Here you'll find 11 sheets that contain antimony. For each, the band gap, electron affinity and ionisation energy were calculated with PBE+D3 in GPAW 26.7.0. These calculations start from structures that were relaxed with PBE+D3(BJ) beforehand.

| crystal | form | band gap (eV) | electron affinity (eV) | ionisation energy (eV) |
|---|---|---|---|---|
| BiSbTe3 | 3 layers | 0.39 | 4.12 | 4.509 |
| Sb2Te3 | 3 layers | 0.27 | 4.29 | 4.563 |
| Bi3SbTe6 | 2 layers | 0.56 | 4.15 | 4.716 |
| BiSb3Te6 | 2 layers | 0.42 | 4.31 | 4.726 |
| BiSb3Te5Se | 2 layers | 0.36 | 4.40 | 4.755 |
| Sb2Se3 | 2 layers | 0.76 | 4.02 | 4.779 |
| Sb4Te3Se3 | single layer | 0.38 | 4.41 | 4.785 |
| Bi2Sb2Te5Se | single layer | 0.81 | 4.14 | 4.954 |
| Sb2S3 | 3 layers | 0.42 | 4.95 | 5.377 |
| BiSbTeSe2 | single layer | 0.96 | 4.44 | 5.401 |
| BiSbI6 | 3 layers | 2.18 | 3.94 | 6.120 |

The ionisation energy and the band gap mostly move together, so a higher ionisation energy usually means a larger band gap. Sb4Te3Se3 doesn't follow this tendency: its ionisation energy is higher than that of Bi3SbTe6 (4.785 eV against 4.716 eV), yet its band gap is smaller (0.38 eV against 0.56 eV). The mean band gap is 0.52 eV across the 8 crystals that contain tellurium, compared with 1.12 eV across the others.